Calculated mean nearest-neighbour distance and density for 19 crystals that contain nitrogen (PBEsol, VASP). Mean atomic mass comes straight from the formula, not from the calculations.

| crystal | mean atomic mass (u) | mean nearest-neighbour distance (Å) | density (g/cm³) |
|---|---|---|---|
| MnN2O6 (Pa-3) | 20 | 1.3612 | 2.661 |
| MgZnC2N4 (P2/m) | 21 | 1.4681 | 3.306 |
| NaGe2N3 (Cmc2_1) | 35 | 1.9151 | 4.756 |
| CdGe2SnN4 (Cm) | 54 | 1.9286 | 6.655 |
| Ga3In2AsN6 (P3m1) | 50 | 1.9908 | 6.244 |
| Ti2V2CN (C2/m) | 37 | 2.0070 | 5.399 |
| AlIn2SbN4 (I-4) | 54 | 2.0239 | 6.104 |
| Ta2NbN3 (P3) | 83 | 2.0768 | 12.235 |
| GaIn5N6 (Cm) | 61 | 2.0827 | 6.822 |
| Ga4AsPN2 (Amm2) | 52 | 2.1105 | 5.395 |
| Hf2Nb2SiN5 (Immm) | 64 | 2.1128 | 10.251 |
| Sc5Al3N8 (Cmm2) | 26 | 2.1138 | 4.257 |
| HfTiVN3 (P-3m1) | 53 | 2.1174 | 9.086 |
| HfMoN (Pm) | 96 | 2.1183 | 12.036 |
| Ta2CN (P-3m1) | 97 | 2.1848 | 15.032 |
| TaNbN2 (Pmma) | 75 | 2.1925 | 12.001 |
| Nb5CN4 (P-6m2) | 53 | 2.2090 | 8.224 |
| Hf3NbN4 (R-3m) | 86 | 2.2228 | 12.785 |
| Y3In2N5 (Immm) | 57 | 2.3809 | 6.871 |

- There is a general tendency here for a higher density to go with a larger mean nearest-neighbour distance.
- Against the trend, CdGe2SnN4 has a mean nearest-neighbour distance of 1.9286 Å, smaller than the 2.1138 Å of Sc5Al3N8, even though its density of 6.655 g/cm³ is higher than the 4.257 g/cm³ of Sc5Al3N8.
- Y3In2N5 has the largest mean nearest-neighbour distance, at 2.3809 Å. MnN2O6 has the smallest, at 1.3612 Å.